## Calculated electron affinity, ionisation energy and band gap of films with (110) faces that contain tellurium

The electron affinity, ionisation energy and band gap in this table belong to 7 films with (110) faces that contain tellurium and result from calculations with PBEsol in VASP 6.6.1. A separate PBE relaxation fixed the crystal structures before this step.

```
crystal,crystal structure,film,electron affinity (eV),ionisation energy (eV),band gap (eV)
Si5Te2S8(110),–,"10 Å, Te at the surface",4.18,5.8,1.6
LiInTe2(110),I-42d,13.8 Å,4.06,5.6,1.6
ZnTe(110),zinc blende,19.7 Å,3.85,5.2,1.3
Sb4Te3Se3(110),C2/m,7.0 Å,4.24,5.0,0.8
HgTe(110),zinc blende,11.7 Å,4.63,5.0,0.3
GaCuTe2(110),I-42d,8.6 Å,3.93,4.8,0.9
Sn4PbTe5(110),I4/mmm,9.7 Å,3.94,4.3,0.4
```

As the band gap rises, the ionisation energy tends to rise too. GaCuTe2(110) and HgTe(110) go against the tendency. The band gap of GaCuTe2(110) is larger (0.9 eV, compared with 0.3 eV), and still its ionisation energy is lower: 4.8 eV compared with 5.0 eV.